### Point defects in crystals that contain carbon: defect formation energy and density of states near the Fermi level

Here we turn to 13 point defects in crystals that contain carbon. Their defect formation energy and density of states near the Fermi level, as calculated with PBEsol in VASP, are listed in the table that follows.

| crystal | crystal structure | defect | defect formation energy (eV) | DOS within 0.4 eV of the Fermi level (states/eV per atom) |
|---|---|---|---|---|
| Si9C | R3m | Si vacancy (site 3 of 9), cell of 39 atoms | 3.02 | 0.15 |
| Hf4TaC5 | I4/m | C vacancy (next to 4 Hf and 2 Ta), cell of 29 atoms | 1.08 | 0.19 |
| GeSn2C | R3m | Ge vacancy, cell of 27 atoms | −0.65 | 0.19 |
| Nb3CN2 | P-6m2 | N interstitial, cell of 25 atoms | 2.03 | 0.24 |
| Zr6CN5 | P-3m1 | Zr vacancy (site 2 of 3), cell of 35 atoms | 3.90 | 0.26 |
| TiNbC2 | P4/mmm | Ti-on-Nb antisite, cell of 32 atoms | −0.50 | 0.30 |
| Ca2Y2As2C | P-6m2 | C vacancy, cell of 27 atoms | 0.24 | 0.32 |
| Hf2TiCN2 | P-3m1 | N vacancy, cell of 23 atoms | 3.21 | 0.33 |
| TaWC | P3m1 | Ta-on-W antisite, cell of 27 atoms | −0.84 | 0.34 |
| Ti4CN3 | R-3m | C-on-N antisite (site 2 of 2), cell of 32 atoms | 1.84 | 0.34 |
| TiNbCN | P4/mmm | Ti vacancy, cell of 31 atoms | 4.23 | 0.38 |
| Zr5Al2C3 | R-3m | C vacancy (site 2 of 2), cell of 29 atoms | 3.09 | 0.44 |
| V2AlC | P6_3/mmc | V-on-Al antisite, cell of 32 atoms | 1.14 | 0.59 |

Comparing the defect formation energy with the density of states near the Fermi level, we find no clear pattern connecting the two for these crystals. The density of states near the Fermi level ranges from 0.15 states/eV per atom for the Si vacancy in Si9C up to 0.59 states/eV per atom for the V-on-Al antisite in V2AlC.

The defect energies are for neutral defects, with atoms exchanged with the pure elements.